### Crystals of space group C222 that contain oxygen: lattice parameter b and lattice parameter c

This table covers 7 crystals of space group C222 that contain oxygen. Its columns hold the lattice parameter b and lattice parameter c, which we obtain from PBEsol calculations in GPAW.

```
crystal    b (Å)  c (Å)
TiC2O6    8.9823  5.374
ZrNb3O8   8.9870  5.710
Ti2CO6    8.6887  5.740
TiSi2O6   9.4553  5.842
TiGe2O6   9.7811  6.073
Ti2GeO6   9.7286  6.190
TiSn2O6  10.1926  6.459
```

The lattice parameter c and the lattice parameter b mostly go up together in this table. Compare Ti2CO6 and TiC2O6. The lattice parameter c of Ti2CO6 is larger, 5.740 Å against 5.374 Å, but its lattice parameter b is smaller: 8.6887 Å against 8.9823 Å. We find the largest lattice parameter c for TiSn2O6, at 6.459 Å, and the smallest lattice parameter c for TiC2O6, at 5.374 Å.